### Minimum direct gap and density of crystals that contain silicon, a worked exercise

Consider the following 11 crystals that contain silicon. Their minimum direct gap and density were calculated using the unnamed code at the HSE06 level, and the results are given in the table. The mean atomic mass is simply worked out from the formula, and so stands apart from the calculated values.

```
crystal       structure  mean atomic mass (u)  minimum direct gap (eV)  density (g/cm³)
CuAgHgSiTe4         I-4                113.81                      0.7            6.331
SiGe5              Imm2                 65.21                      1.3            4.830
BaSi2              Pnma                 64.50                      1.4            3.674
CdSiAs2           I-42d                 72.58                      1.4            5.024
ZnAg2SiSe2S2         C2                 66.41                      2.0            4.869
SiSe2            C222_1                 62.01                      2.9            3.562
Al3Si5N9O          Pbcm                 20.19                      3.0            3.290
CdSiN2           Pna2_1                 42.13                      3.4            5.928
Si3N4            P6_3/m                 20.04                      6.0            3.209
ZnSiO3              R-3                 28.29                      6.2            5.236
Lu2Si2O7           C2/m                 47.10                      6.5            6.198
```

Crystals with a larger minimum direct gap tend, on the whole, to have a lower mean atomic mass. Compare Lu2Si2O7 with Al3Si5N9O: Lu2Si2O7 has the larger minimum direct gap, 6.5 eV as against 3.0 eV, and yet its mean atomic mass (47.10 u) is higher than that of Al3Si5N9O (20.19 u). Looking down the minimum direct gap column, the values run from 0.7 eV for CuAgHgSiTe4 up to 6.5 eV for Lu2Si2O7.